# Calculated bulk modulus and elastic constant C44 of crystals of space group P4mm

For 17 crystals of space group P4mm, the bulk modulus and elastic constant C44 listed here were calculated with SevenNet-l3i5, using SevenNet. Only the mean atomic mass was not calculated, since it follows directly from the formula.

| crystal | mean atomic mass (u) | bulk modulus (GPa) | C44 (GPa) |
|---|---|---|---|
| Fe2Ag3Pd3 | 94 | 118 | 49.86 |
| Sr2HfTiO6 | 50 | 139 | 73.16 |
| NiCu2Ir | 95 | 148 | 84.78 |
| Zr2V2SiGe | 64 | 136 | 55.54 |
| EuPd2AsP | 94 | 105 | 25.21 |
| Mg2ZnCdO4 | 36 | 129 | 58.38 |
| LaYCu2Sb4 | 105 | 65 | 24.20 |
| Mn2Cu2BiAs | 87 | 53 | 17.98 |
| TiVMnFe | 52 | 188 | 24.36 |
| Ti2Al5Ni2Rh5 | 62 | 191 | 74.77 |
| CoNiCu3Pt | 84 | 160 | 101.30 |
| Mn3GaCo3Sn | 66 | 191 | 124.93 |
| InAg9SnSb | 111 | 77 | 9.45 |
| Mn3CoNiPt | 80 | 135 | 82.04 |
| AlGaFePd | 65 | 205 | 73.89 |
| ScVSi2S2 | 36 | 94 | 39.27 |
| CsNbO3 | 55 | 64 | 22.27 |

Broadly, the elastic constant C44 and the bulk modulus move in the same direction: the higher the one, the higher the other, with some exceptions. Against this tendency, Mg2ZnCdO4 has a higher elastic constant C44 than TiVMnFe (58.38 GPa against 24.36 GPa) but a lower bulk modulus (129 GPa against 188 GPa). A further exception is found for CoNiCu3Pt and AlGaFePd. CoNiCu3Pt has the higher elastic constant C44 (101.30 GPa against 73.89 GPa), yet its bulk modulus of 160 GPa is lower than the 205 GPa of AlGaFePd. Sr2HfTiO6 and AlGaFePd have nearly the same elastic constant C44 (73.16 GPa and 73.89 GPa) but clearly different bulk moduli (139 GPa and 205 GPa). With 205 GPa, AlGaFePd has the highest bulk modulus in the table, and Mn2Cu2BiAs has the lowest, at 53 GPa. On average, the bulk modulus is 173 GPa for the 3 crystals that contain titanium, against 120 GPa for the rest. These calculations leave open whether all of the crystals can be made. Some of them exist only on paper.